Crystals that contain platinum and their calculated degree of spin polarisation near the Fermi level and net spin moment per atom

Table 1 gives calculated values of degree of spin polarisation near the Fermi level and net spin moment per atom for 15 crystals that contain platinum. The calculations used WC and were run in FLEUR MaX-R8.1. All calculations start from structures that had been relaxed with PBEsol. The mean atomic mass requires no calculation beyond the formula of each crystal.

```
crystal	structure	mean atomic mass (u)	degree of spin polarisation (%)	net moment per atom (μB)
LiFePt2	P4/mmm	113	51	1.0
VPdPtSi	Pmc2_1	95	30	0.3
MnPtGe	P6_3/mmc	108	23	1.1
CoPtB	Fmmm	88	52	0.4
MnCoNiPt	Imma	92	13	1.2
GdYPt2Pb2	R3m	175	10	1.2
Co2PdPt	P2_1/m	105	67	1.1
MnCo3Ni3Pt	P-4m2	75	19	1.1
Fe4CoNi2Pt	P4/mmm	74	19	1.6
CoPt	CsCl type	127	80	1.1
V2CoPtSi4	Pm	59	5	0.0
FeCo3Ni3Pt	P-4m2	75	58	1.2
GdPtSn2	P4/mmm	147	18	1.7
Fe3Co2Pt	P-3m1	80	73	2.1
Co3Ni3CuPt	P-4m2	76	68	0.9
```

The degree of spin polarisation near the Fermi level ranges from 5 % for V2CoPtSi4 to 80 % for CoPt. Knowing the mean atomic mass of a crystal in this table says little about its degree of spin polarisation near the Fermi level.

Averaged over the 3 crystals that contain manganese, the degree of spin polarisation near the Fermi level is 18 %. For the rest of the table the mean is 44 %. With 74 u and 75 u, the mean atomic masses of Fe4CoNi2Pt and FeCo3Ni3Pt are close. Their degrees of spin polarisation near the Fermi level of 19 % and 58 % are not.